Using the unnamed code with r2SCAN+D3(BJ), I obtained distance to the site's neighbours and change in volume per atom for 13 point defects in crystals that contain arsenic. These are listed in the table.

```
crystal      crystal structure                      defect  mean distance to neighbours (Å)  change in volume (%)
Al2AsP                    P3m1  Se-doped, cell of 48 atoms                             2.53                  0.20
BeCdSn2As4               I-42m  Mg-doped, cell of 40 atoms                             2.54                  2.22
SrCuAs                P6_3/mmc                    12.5% Sn                             2.54                  2.72
Al2In2Sb3As                 Pm  Ge-doped, cell of 32 atoms                             2.54                  0.10
Sn2AsPCl2                   Pm                       25% S                             2.56                  0.57
Ga2SbAs                   Pmm2                    16.7% Sn                             2.60                  1.91
MgSnAsP             I2_12_12_1  In-doped, cell of 40 atoms                             2.61                  1.08
InAs               zinc blende  Hg-doped, cell of 32 atoms                             2.62                 -0.17
ZnSnAs2                  I-42d  In-doped, cell of 32 atoms                             2.63                  2.54
Ga2AgAsSe2               I-4m2  Sn-doped, cell of 30 atoms                             2.70                  2.11
In4As3P                   Cmm2                    16.7% Sn                             2.76                  2.87
As2Te3                    R-3m  Ag-doped, cell of 35 atoms                             2.77                 -2.06
MgSnAs2                    R3m  Te-doped, cell of 28 atoms                             2.78                  2.49
```

I find the largest distance to the site's neighbours for Te-doped MgSnAs2 (2.78 Å) and the smallest for Se-doped Al2AsP (2.53 Å). Within this set, the distance to the site's neighbours does not follow the change in volume per atom in any recognizable manner.